# Calculated surface energy and mean nearest-neighbour distance of films with (001) faces

This table holds 7 films with (001) faces. The surface energy and mean nearest-neighbour distance shown for each were calculated with PET-OMat-S in UPET 0.3.1.

| crystal | crystal structure | film | surface energy (J/m²) | mean nearest-neighbour distance (Å) |
|---|---|---|---|---|
| Fe(001) | fcc | 15.4 Å | 2.59 | 2.4444 |
| MoSi2(001) | I4/mmm | 15.7 Å | 2.12 | 2.5695 |
| CoNiSiGe(001) | P2_1 | 4.5 Å | 0.93 | 2.3665 |
| NiSi(001) | Pnma | 11.1 Å | 1.81 | 2.2832 |
| Ga3Fe(001) | P4_2/mnm | 16.5 Å | 1.51 | 2.4015 |
| Hf2Au(001) | I4/mmm | 5.8 Å | 2.37 | 2.9153 |
| WSi2(001) | I4/mmm | 15.6 Å | 2.27 | 2.5794 |

I see a tendency for surface energy and mean nearest-neighbour distance to go up together, with some exceptions. Among the exceptions I count Fe(001) and WSi2(001). Here the crystal with the higher surface energy, Fe(001) (2.59 J/m² against 2.27 J/m²), has the smaller mean nearest-neighbour distance (2.4444 Å against 2.5794 Å). No crystal in the table has a surface energy above that of Fe(001) (2.59 J/m²) or below that of CoNiSiGe(001) (0.93 J/m²).